## Calculated ionisation energy, mean nearest-neighbour distance and band gap for films that contain arsenic

We calculated ionisation energy, mean nearest-neighbour distance and band gap for 11 films that contain arsenic. All values come from PBEsol calculations carried out in GPAW 26.7.0.

| crystal | crystal structure | film | ionisation energy (eV) | mean nearest-neighbour distance (Å) | band gap (eV) |
|---|---|---|---|---|---|
| Al3As2P(11-20) | P3m1 | 7.9 Å | 5.507 | 2.39 | 1.11 |
| Al5As4P(100) | Imm2 | 8.0 Å | 5.468 | 2.40 | 1.14 |
| Al5As2P3(110) | – | 10 Å, As at the surface | 5.464 | 2.36 | 0.73 |
| LiAsSe2(010) | Cc | 13.5 Å | 5.219 | 2.45 | 0.60 |
| In3AsP2(100) | I-4m2 | 4.2 Å | 5.202 | 2.50 | 1.61 |
| Al2BAs3(11-20) | P3m1 | 9.5 Å | 5.015 | 2.24 | 0.51 |
| AlGa3SbAs3(010) | Cm | 10.2 Å | 4.917 | 2.47 | 0.57 |
| Ga5SbAs4(100) | Imm2 | 8.1 Å | 4.892 | 2.47 | 0.89 |
| Al3BiAs2(100) | I-4m2 | 4.2 Å | 4.666 | 2.46 | 1.03 |
| Tl3AsSe3(11-20) | R3m | 4.9 Å | 4.549 | 2.66 | 1.65 |
| CaCd2As2(11-20) | P-3m1 | 8.7 Å | 4.246 | 2.72 | 0.42 |

The highest ionisation energy in the table belongs to Al3As2P(11-20) (5.507 eV), the lowest to CaCd2As2(11-20) (4.246 eV). As a rule, though not without exceptions, the ionisation energy is lower for crystals whose mean nearest-neighbour distance is larger. A departure from this pattern is seen for Al5As4P(100) and Al2BAs3(11-20). Their mean nearest-neighbour distances are 2.40 Å and 2.24 Å, so Al5As4P(100) has the larger mean nearest-neighbour distance, but the ionisation energies are 5.468 eV and 5.015 eV, so the ionisation energy of Al5As4P(100) is higher.